## Films that contain tantalum: mean nearest-neighbour distance, work function and surface energy

We ran PBEsol calculations in GPAW on 14 films that contain tantalum, and the table shows the resulting mean nearest-neighbour distance, work function and surface energy.

```
crystal         crystal structure    film  mean nearest-neighbour distance (Å)  work function (eV)  surface energy (J/m²)
BaTaS3(10-10)            P6_3/mmc   5.9 Å                                 2.60                2.93                   0.31
TaSiC2(11-20)                 R3m   9.6 Å                                 1.91                4.07                   2.06
TaW(110)                     Cmme   6.6 Å                                 2.64                4.08                   3.55
TaNb2N3(10-10)                R32   7.3 Å                                 2.13                4.16                   3.32
TaMoC2(11-20)               P-6m2   5.9 Å                                 2.07                4.21                   3.35
TaP(110)                   I4_1md   7.0 Å                                 2.45                4.22                   2.63
TaInSe2(11-20)              P-6m2   6.8 Å                                 2.62                4.35                   0.95
TaGe2(0001)                P6_222   4.5 Å                                 2.62                4.38                   1.82
TaW2Mo2(100)                 C2/m   6.5 Å                                 2.62                4.39                   3.84
TaNbP2(100)                  Imm2  10.0 Å                                 2.47                4.67                   3.03
TaNb(010)                    Cmmm  18.6 Å                                 2.79                4.70                   2.44
TaNbTe8(100)                 P422  13.0 Å                                 2.87                4.77                   0.17
TaMo(010)                    Cmmm   6.9 Å                                 2.72                4.84                   2.89
TaTe2(010)                   C2/m   5.4 Å                                 2.67                5.08                   0.67
```

The mean nearest-neighbour distance and the work function broadly move together here, with a larger mean nearest-neighbour distance typically paired with a larger work function. One exception to this is TaW(110), which has a larger mean nearest-neighbour distance than TaNbP2(100) (2.64 Å against 2.47 Å), yet its work function of 4.08 eV is smaller than the 4.67 eV of TaNbP2(100). Although the mean nearest-neighbour distance of TaW(110) (2.64 Å) is almost equal to that of TaTe2(010) (2.67 Å), the two crystals differ markedly in work function: 4.08 eV against 5.08 eV. Of all the crystals in the table, TaTe2(010) has the largest work function at 5.08 eV, while BaTaS3(10-10) has the smallest at 2.93 eV.